Lattice parameter c, band gap, density and mean nearest-neighbour distance of crystals with the rutile structure

Using VASP 6.6.1 with OFR2, we computed the lattice parameter c, band gap, density and mean nearest-neighbour distance of 11 crystals with the rutile structure, and the table reports the results.

```
crystal   c (Å)  band gap (eV)  density (g/cm³)  mean nearest-neighbour distance (Å)
IrO2     3.1751           0.00            11.60                                 1.96
VS2      3.1709           0.00             3.74                                 2.28
RuS2     3.6393           0.00             5.33                                 2.31
RuO2     3.1060           0.00             7.11                                 1.93
RuSe2    3.8240           0.00             7.16                                 2.43
Rb2O     4.3627           0.19             3.48                                 2.77
K2O      4.1808           0.65             2.07                                 2.64
SnO2     3.2153           1.04             6.85                                 2.06
Na2O     3.6136           1.11             2.14                                 2.26
GeO2     2.8875           1.65             6.15                                 1.89
Li2O     3.0649           3.64             1.76                                 1.88
```

Among these crystals, Rb2O has the largest lattice parameter c, 4.3627 Å, and GeO2 the smallest, 2.8875 Å. In general, the mean nearest-neighbour distance is larger where the lattice parameter c is larger, with some exceptions. SnO2 runs against this trend. Its lattice parameter c is larger than that of VS2 (3.2153 Å against 3.1709 Å), yet its mean nearest-neighbour distance is smaller (2.06 Å against 2.28 Å). For Li2O 3.0649 Å, Na2O 3.6136 Å, K2O 4.1808 Å, Rb2O 4.3627 Å, which varies one element down a group of the periodic table, each step raises the lattice parameter c.